Listed below are the density of states near the Fermi level, maximum atomic spin moment and work function of 13 films with (10-10) faces. All values were calculated with PBE in CP2K 2026.2.

```
crystal              crystal structure                     film  DOS within 0.2 eV of the Fermi level (states/eV per atom)  max. spin moment of an atom (μB)  work function (eV)
Ti9Nb2(10-10)                        –  14 Å, Nb at the surface                                                       1.25                              0.00               3.861
Ti3TeS2(10-10)                       –   8 Å, Te at the surface                                                       0.92                              0.95               3.936
Ti3SeS2(10-10)                       –   8 Å, Se at the surface                                                       0.81                              0.92               4.036
Nb3Mn3Sn2As4(10-10)                  –   9 Å, Sn at the surface                                                       0.79                              3.76               4.557
NbV3C2(10-10)                        –  10 Å, Nb at the surface                                                       0.73                              0.00               3.216
TaV3C2(10-10)                        –  10 Å, Ta at the surface                                                       0.73                              0.00               3.722
Nb3Mn3Bi2As4(10-10)                  –   9 Å, Bi at the surface                                                       0.71                              3.88               4.468
NbMnAs2(10-10)                       –   9 Å, As at the surface                                                       0.69                              3.79               4.829
Nb3Mn3As4P2(10-10)                   –    9 Å, P at the surface                                                       0.65                              3.74               4.902
FeGe(10-10)                     P6/mmm                    5.7 Å                                                       0.64                              2.45               3.940
Ta4V2C3(10-10)                       –    8 Å, V at the surface                                                       0.64                              1.90               3.273
CrTe(10-10)                  NiAs type                   14.3 Å                                                       0.38                              4.41               4.508
MnZn3O4(10-10)                       –  11 Å, Mn at the surface                                                       0.06                              4.83               3.819
```

The crystals with a larger maximum atomic spin moment mostly have a lower density of states near the Fermi level. One exception is Nb3Mn3Bi2As4(10-10), whose maximum atomic spin moment (3.88 μB) is larger than that of FeGe(10-10) (2.45 μB) while its density of states near the Fermi level (0.71 states/eV per atom) is higher than that of FeGe(10-10) (0.64 states/eV per atom). Averaged over the 5 crystals that contain manganese, the maximum atomic spin moment is 4.00 μB. The remaining crystals average 1.33 μB.